**Table of mean nearest-neighbour distance, elastic constant C11 and formation energy for crystals of three elements**

Calculated with PBE in GPAW 26.7.0, the mean nearest-neighbour distance, elastic constant C11 and formation energy of 14 crystals of three elements are set out below.

```
crystal          structure  mean nearest-neighbour distance (Å)  C11 (GPa)  formation energy (eV/atom)
CaHfO3    cubic perovskite                                 2.23        360                     −3.1713
AlInO3                R-3c                                 1.97        314                     −2.1547
HfTiN2              P4/mmm                                 2.21        493                     −1.6575
RbPbBr3   cubic perovskite                                 3.23         44                     −1.3403
Mg4TeSe3             P-43m                                 2.63         54                     −1.1468
CaGa2Se4               I-4                                 2.52         58                     −0.9660
TaW2N3               P-6m2                                 2.21        633                     −0.4136
AlFeCo2             P4/mmm                                 2.46        279                     −0.3175
B2PN                 P-4m2                                 1.74        498                     −0.2706
AlNi2Mo            Heusler                                 2.56        209                     −0.1987
ZnSnAs2              I-42d                                 2.54         81                     −0.1905
ZnSnSb2              I-42d                                 2.72         62                     −0.0643
ScGe4Sn3             Pm-3m                                 2.88        111                      0.0437
MoSiC2              P6_3mc                                 1.94        345                      0.2870
```

The elastic constant C11 ranges from 44 GPa for RbPbBr3 to 633 GPa for TaW2N3. The mean nearest-neighbour distances and elastic constants C11 broadly run in opposite directions: crystals with a larger mean nearest-neighbour distance mostly show a lower elastic constant C11. ScGe4Sn3 is an exception: its mean nearest-neighbour distance is larger than that of CaGa2Se4 (2.88 Å against 2.52 Å), yet its elastic constant C11 is higher (111 GPa against 58 GPa). The comparison of TaW2N3 with MoSiC2 gives a further exception. The mean nearest-neighbour distance is 2.21 Å for TaW2N3 and 1.94 Å for MoSiC2, so TaW2N3 has the larger mean nearest-neighbour distance, yet its elastic constant C11 of 633 GPa is higher than the value of 345 GPa for MoSiC2. Averaged over the 3 crystals that contain nitrogen, the elastic constant C11 is 541 GPa. For the others the mean is 174 GPa.